None of the numbers below were measured. The band gaps of these 9 crystals that contain lutetium were calculated with r2SCAN in VASP. These calculations start from structures that had already been relaxed with another method, PBEsol. The mean atomic mass is not a calculated result. It follows directly from each crystal's formula.

| crystal | structure | mean atomic mass (u) | band gap (eV) |
|---|---|---|---|
| Lu3Te3N | P-62m | 131.7 | 0.291 |
| LaLuFe2O6 | R32 | 52.2 | 0.000 |
| LaLuAl2O6 | P-3m1 | 46.4 | 3.954 |
| LuPtBi | P4/nmm | 193.0 | 0.000 |
| LuNiSb | half-Heusler | 118.5 | 0.299 |
| Lu2Pd2Pb | P4/mbm | 154.0 | 0.000 |
| Lu2ScAlO6 | I4/m | 51.8 | 4.155 |
| Lu2NbVO8 | C2 | 51.8 | 2.979 |
| Lu2Al8Co | P4/mmm | 56.8 | 0.000 |

There is a clear tendency here for a higher mean atomic mass to come with a smaller band gap. The trend does not hold for Lu3Te3N and LaLuFe2O6. With 131.7 u against 52.2 u, Lu3Te3N is the one whose mean atomic mass is higher, but its band gap is larger (0.291 eV against 0.000 eV). Among the 4 crystals that contain oxygen, the mean band gap is 2.772 eV. The remaining crystals average 0.118 eV.